# Young's modulus, density of states near the Fermi level and bulk modulus across crystals of three elements, calculated values

The Young's modulus, density of states near the Fermi level and bulk modulus of 10 crystals of three elements are tabulated below. I obtained them from calculations with PBEsol, carried out in VASP 6.6.1.

```
crystal                Young's modulus (GPa)  DOS within 0.2 eV of the Fermi level (states/eV per atom)  bulk modulus (GPa)
AlCo2Ru (Heusler)                        227                                                        0.8               216.6
Al2SbAs (Cm)                              94                                                        0.4                73.3
Ca2LiGa (Heusler)                         55                                                        0.6                30.7
MgSnSe2 (P-6m2)                           28                                                        0.1                45.1
NbNiGe (P6_3mc)                          233                                                        0.6               184.2
MoSiAs (P4/nmm)                          230                                                        0.6               177.7
TiTaCo6 (P-6m2)                          315                                                        1.2               255.7
TiTaSi2 (P-6m2)                          173                                                        0.4               169.9
CoAg2Sn2 (P-6m2)                         123                                                        0.4               111.8
ZnAlAu (half-Heusler)                     49                                                        0.3               106.7
```

The data show a positive link between Young's modulus and density of states near the Fermi level, although some crystals may not follow it. An example against the trend: TiTaSi2 has a higher Young's modulus than Ca2LiGa, 173 GPa compared with 55 GPa, and still a lower density of states near the Fermi level, 0.4 states/eV per atom compared with 0.6 states/eV per atom. The same happens with NbNiGe and AlCo2Ru. Although NbNiGe has the higher Young's modulus (233 GPa versus 227 GPa), its density of states near the Fermi level is lower: 0.6 states/eV per atom against 0.8 states/eV per atom for AlCo2Ru. Crystals that contain cobalt (3 of them) average 0.8 states/eV per atom in density of states near the Fermi level, while the remaining ones average 0.4 states/eV per atom.